Results for crystals of two elements: density of states near the Fermi level and Fermi velocity

For 11 crystals of two elements, the density of states near the Fermi level and Fermi velocity were calculated with LDA using FLEUR, and the results are collected in the table below. Before these calculations, all structures had been relaxed with r2SCAN. The mean atomic mass in the table is not a calculated result but follows directly from the chemical formula.

| crystal | DOS within 0.2 eV of the Fermi level (states/eV per atom) | mean Fermi velocity (×10⁵ m/s) | mean atomic mass (u) |
|---|---|---|---|
| ZrTa (P-3m1) | 1.64 | 2.8 | 136.09 |
| ScTa (P-3m1) | 1.28 | 2.1 | 112.95 |
| TaN (zinc blende) | 0.68 | 4.0 | 97.48 |
| BaGa2 (P6/mmm) | 0.66 | 3.1 | 92.26 |
| CuRu3 (Pmm2) | 1.21 | 2.9 | 91.69 |
| AlPd3 (Cu3Au type) | 0.82 | 3.5 | 86.56 |
| Rh2P (antifluorite) | 0.32 | 8.6 | 78.93 |
| Cu2Ag (P-3m1) | 0.29 | 11.2 | 78.32 |
| Cu2Rh (CdI2 type) | 0.86 | 3.6 | 76.67 |
| Cr2In (I4/mmm) | 0.93 | 2.8 | 72.94 |
| CaSi2 (fluorite) | 0.41 | 5.6 | 32.08 |

The density of states near the Fermi level ranges from 0.29 states/eV per atom for Cu2Ag to 1.64 states/eV per atom for ZrTa. On the whole, the Fermi velocity tends to fall as the density of states near the Fermi level rises. Cu2Rh and BaGa2 go against this tendency. Cu2Rh has the higher density of states near the Fermi level (0.86 states/eV per atom against 0.66 states/eV per atom), yet its Fermi velocity is higher (3.6 ×10⁵ m/s against 3.1 ×10⁵ m/s).